**Calculated mean nearest-neighbour distance, density of states near the Fermi level, density and formation energy for crystals of space group Pm**

For 17 crystals of space group Pm, the mean nearest-neighbour distance, density of states near the Fermi level, density and formation energy were calculated with PBE, using CP2K 2026.2. The results are collected in the table that follows.

| crystal | mean nearest-neighbour distance (Å) | DOS within 0.2 eV of the Fermi level (states/eV per atom) | density (g/cm³) | formation energy (eV/atom) |
|---|---|---|---|---|
| Al5Ni2Cu | 2.50 | 0.340 | 4.80 | -0.2985 |
| PdRu3Si3Ge | 2.45 | 0.514 | 8.17 | -0.4566 |
| Zr2TiNbSi4 | 2.55 | 0.444 | 5.47 | -0.8119 |
| NiIrSiGe | 2.39 | 0.184 | 10.23 | -0.4467 |
| Ni2Pd2SiGe3 | 2.40 | 0.333 | 7.98 | -0.3681 |
| Zr4PtSi3 | 2.64 | 0.676 | 7.19 | -0.9428 |
| Ti2W2Si3Ge | 2.58 | 0.509 | 8.43 | -0.2122 |
| Ta2NbCN2 | 2.09 | 0.225 | 11.65 | -0.9583 |
| Ni2IrRuSi4 | 2.37 | 0.395 | 8.24 | -0.5353 |
| PdIrSiGe | 2.46 | 0.196 | 10.61 | -0.4728 |
| Pd3PtSi3Ge | 2.47 | 0.293 | 8.92 | -0.5104 |
| Ti3IrSi4 | 2.49 | 0.566 | 6.41 | -0.6247 |
| ZrTi3Si4 | 2.52 | 0.309 | 4.59 | -0.8007 |
| Ti2Ta2Si3Ge | 2.67 | 0.482 | 8.05 | -0.3409 |
| PdPt3Si4 | 2.44 | 0.244 | 10.89 | -0.6135 |
| HfPt3Si4 | 2.49 | 0.488 | 11.17 | -0.5681 |
| HfTiV2Si4 | 2.48 | 0.641 | 6.24 | -0.5854 |

The highest formation energy in the table belongs to Ti2W2Si3Ge (-0.2122 eV/atom), the lowest to Ta2NbCN2 (-0.9583 eV/atom). No consistent connection between formation energy and density of states near the Fermi level can be read from these values.